**Calculated work function and mean nearest-neighbour distance for films with (0001) faces**

This page collects calculated values of work function and mean nearest-neighbour distance for 12 films with (0001) faces. All calculations were carried out in the unnamed code with PBE.

```
crystal           crystal structure                     film  work function (eV)  mean nearest-neighbour distance (Å)
CuWSi(0001)                       –   9 Å, Cu at the surface                 4.9                                2.520
Ru3Mo(0001)                P6_3/mmc                   12.9 Å                 4.6                                2.599
Al(0001)                   P6_3/mmc                    4.7 Å                 4.3                                2.840
Ti(0001)                     P6/mmm                    6.5 Å                 3.4                                2.663
WSi2(0001)                        –   9 Å, Si at the surface                 4.3                                2.496
Pd2Rh(0001)               CdI2 type                   13.5 Å                 5.1                                2.730
Ta3Nb2Si10(0001)                  –  11 Å, Nb at the surface                 4.1                                2.585
Nd(0001)                   P6_3/mmc                    5.9 Å                 3.0                                3.519
Sn3Bi2(0001)                  P-3m1                   14.0 Å                 3.9                                3.139
Ti2O3(0001)                    R-3c                    7.0 Å                 3.2                                1.926
Li2AgGe(0001)                  R-3m                   14.4 Å                 2.8                                2.600
Te(0001)                     P3_221                   13.9 Å                 4.6                                2.814
```

Comparing the work function with the mean nearest-neighbour distance across the table reveals no consistent pattern. The work function is largest for Pd2Rh(0001) and smallest for Li2AgGe(0001), with values of 5.1 eV and 2.8 eV respectively.